With r2SCANh in VASP 6.6.1, we calculate the band gaps of 16 crystals that contain indium and list them below. Before these calculations, we relax the crystal structures with LDA. The formula gives the mean atomic mass directly, independent of the calculations.

| crystal | structure | mean atomic mass (u) | band gap (eV) |
|---|---|---|---|
| Ga5InBi3As3 | P3m1 | 109.60 | 0.3 |
| GaInAs2 | P3m1 | 83.60 | 0.8 |
| Ga5InAs3P3 | P3m1 | 65.09 | 1.2 |
| GaInN2 | P3m1 | 53.14 | 1.5 |
| AlGa2In3N6 | P31m | 49.58 | 1.8 |
| GaInP2 | P3m1 | 61.62 | 1.8 |
| Y3InN4 | Cmmm | 54.70 | 1.9 |
| Al2GaIn3N6 | P31m | 46.02 | 2.0 |
| InAlN2 | P3m1 | 42.45 | 2.2 |
| La2GaInO6 | P4/mmm | 55.84 | 2.9 |
| GaIn2BiO6 | R3 | 60.43 | 2.9 |
| AlIn3O6 | R3 | 46.74 | 3.4 |
| LuGaIn2O6 | R3 | 57.03 | 3.9 |
| AlGaIn2O6 | R3 | 42.23 | 3.9 |
| ScGaIn2O6 | R3 | 44.03 | 4.1 |
| Al5InN6 | P-3m1 | 27.81 | 4.6 |

The band gap is largest for Al5InN6 and smallest for Ga5InBi3As3: 4.6 eV against 0.3 eV. On the whole, the crystals with the larger band gap have the lower mean atomic mass.

LuGaIn2O6 and Al2GaIn3N6 break the tendency. The band gap is larger for LuGaIn2O6 (3.9 eV, against 2.0 eV), while the mean atomic mass is higher for LuGaIn2O6 (57.03 u, against 46.02 u). On average, the band gap is 0.8 eV for the 3 crystals that contain arsenic and 2.8 eV for the others. Going down the group in GaInN2 1.5 eV, GaInP2 1.8 eV, GaInAs2 0.8 eV, the band gap does not change in one direction.